Computed band gaps for crystals that contain potassium

For 9 crystals that contain potassium, the table reports the band gaps as calculated with PBE in FLEUR MaX-R8.1. The calculations use crystal structures relaxed beforehand with another method, PBEsol. The formula of each crystal fixes its mean atomic mass, so this column is not a calculated result. PBE usually gives band gaps smaller than the measured values.

| crystal | structure | mean atomic mass (u) | band gap (eV) |
|---|---|---|---|
| CsKSiF6 | F-43m | 34.9 | 7.183 |
| KIn9CoNi | P-6m2 | 99.2 | 0.000 |
| KMg2Ga | F-43m | 39.4 | 0.000 |
| KNdMgHg | F-43m | 102.1 | 0.000 |
| K2AlInTe4 | I-42m | 91.3 | 1.279 |
| KNaH2 | P4/mmm | 16.0 | 2.500 |
| K3NaCl4 | Pm-3m | 35.3 | 4.936 |
| K2InAgF6 | Fm-3m | 41.5 | 1.499 |
| KLaIrO4 | I4mm | 62.0 | 0.000 |

Crystals with a higher mean atomic mass tend to have a smaller band gap, though not in every case. One exception involves K2AlInTe4 and KMg2Ga. The mean atomic mass of K2AlInTe4 (91.3 u) exceeds that of KMg2Ga (39.4 u), while its band gap (1.279 eV) is larger than that of KMg2Ga (0.000 eV).